**Change in volume per atom and distance to the site's neighbours of point defects in crystals that contain germanium**

Listed are 11 point defects in crystals that contain germanium and their change in volume per atom and distance to the site's neighbours. The calculations used PBE and were carried out in CP2K 2026.2.

```
crystal      crystal structure                                                              defect  change in volume (%)  mean distance to neighbours (Å)
Ge3C                      P2/m                                                               25% P                   6.1                             1.84
Ge                    P6_3/mmc                                                            3.12% In                   1.5                             2.61
GeO2                  P4_2/mnm                                          Ga-doped, cell of 24 atoms                   1.1                             1.98
Si3Ge2Sn2C3                R3m                                                            12.5% In                   1.1                             2.49
Si5Ge3                    P3m1  Sb-doped, −3% biaxial strain in the (0001) plane, cell of 32 atoms                   1.0                             2.58
CoGe                     P2_13                                                            6.25% Cu                   0.9                             2.69
Si2Ge7Sn                   R3m                                                              25% Ga                   0.8                             2.51
Ge3N4                   P6_3/m                                           V-doped, cell of 28 atoms                   0.7                             1.87
SiGe2                     P3m1                                                            8.33% Ga                   0.5                             2.47
SiGe3                       Cm                                          Ga-doped, cell of 24 atoms                   0.1                             2.44
SiGe4C5                     Cm                                          Ga-doped, cell of 30 atoms                  −0.1                             2.05
```

Between the change in volume per atom and the distance to the site's neighbours, this table shows no clear connection. The mean change in volume per atom is 2.4 % for the 3 crystals that contain carbon and 0.8 % for all others. At one end of the change in volume per atom column stands Ge3C with 25% P with 6.1 %. At the other end stands Ga-doped SiGe4C5 with −0.1 %.